This table covers 8 crystals of space group P31m. Its columns give the longitudinal speed of sound, lattice parameter a and shear modulus. The numbers come from PET-OMat-S+D3(BJ) calculations run in UPET 0.3.1.

```
crystal,longitudinal speed of sound (km/s),a (Å),shear modulus (GPa)
MgCd6Hg5Te6S6,3.18,7.5894,13
Mg5Cd6HgTe6S6,3.60,7.5070,12
MgSn2I3Br3,2.85,7.4325,9
In6As5N,4.04,7.2338,25
MgZn3Hg2Se6,3.63,7.1427,19
Zn6TeS5,4.89,6.7220,29
B6Sb5P,6.31,6.2228,92
Al2Ga9InN12,7.46,5.5605,108
```

Let us start with the shear modulus. Al2Ga9InN12 has the highest shear modulus in the table, at 108 GPa. MgSn2I3Br3 has the lowest, at 9 GPa. There is a tendency in the table. Crystals with a higher longitudinal speed of sound generally show a higher shear modulus. It holds for most crystals, but not necessarily for all. Take Mg5Cd6HgTe6S6 and MgCd6Hg5Te6S6 as a counterexample. Their longitudinal speed of sound values are 3.60 km/s and 3.18 km/s. Their shear modulus values are 12 GPa and 13 GPa. So Mg5Cd6HgTe6S6 has the higher longitudinal speed of sound, but its shear modulus is lower. Let us compare averages. The 4 crystals that contain magnesium have a mean shear modulus of 13 GPa. The rest have a mean shear modulus of 64 GPa.